### Exercise on crystals of three elements: volume per atom, formation energy and maximum atomic spin moment

Using Quantum ESPRESSO at the PBEsol level, we computed the volume per atom, formation energy and maximum atomic spin moment of 9 crystals of three elements. The table collects these results. The mean atomic mass is included for comparison. It is taken from the formula and does not depend on the calculations.

| crystal | mean atomic mass (u) | volume per atom (Å³) | formation energy (eV/atom) | max. spin moment of an atom (μB) |
|---|---|---|---|---|
| Mn2Ni3Pt3 (P4mm) | 108.9 | 12.7 | -0.20 | 3.392 |
| Fe2CoPd5 (P4/mmm) | 87.8 | 13.5 | -0.05 | 3.189 |
| TiV3Mo8 (P-4m2) | 80.7 | 15.9 | 0.28 | 0.624 |
| V3Al3As8 (R3) | 59.5 | 24.3 | 0.11 | 2.036 |
| FeCo2Si (Heusler) | 50.4 | 10.7 | -0.38 | 2.734 |
| Al2CoNi (P4/mmm) | 42.9 | 11.5 | -0.60 | 0.393 |
| TiRuO4 (Pmn2_1) | 35.5 | 10.4 | -2.09 | 0.038 |
| NbCrO4 (I4_1md) | 34.8 | 10.7 | -2.43 | 2.263 |
| MgMnO2 (R-3m) | 27.8 | 10.1 | -1.98 | 4.124 |

Of the crystals in the table, V3Al3As8 has the largest volume per atom, 24.3 Å³, and MgMnO2 has the smallest, 10.1 Å³. Crystals with a larger volume per atom mostly have a higher formation energy as well, although this is a tendency rather than a strict rule.

The tendency does not hold for NbCrO4 and MgMnO2. The volume per atom of NbCrO4 is larger, 10.7 Å³ against 10.1 Å³, but its formation energy, -2.43 eV/atom, is lower than that of MgMnO2, -1.98 eV/atom. If we take only the 3 crystals that contain oxygen, we find a mean volume per atom of 10.4 Å³, compared with 14.8 Å³ for all others.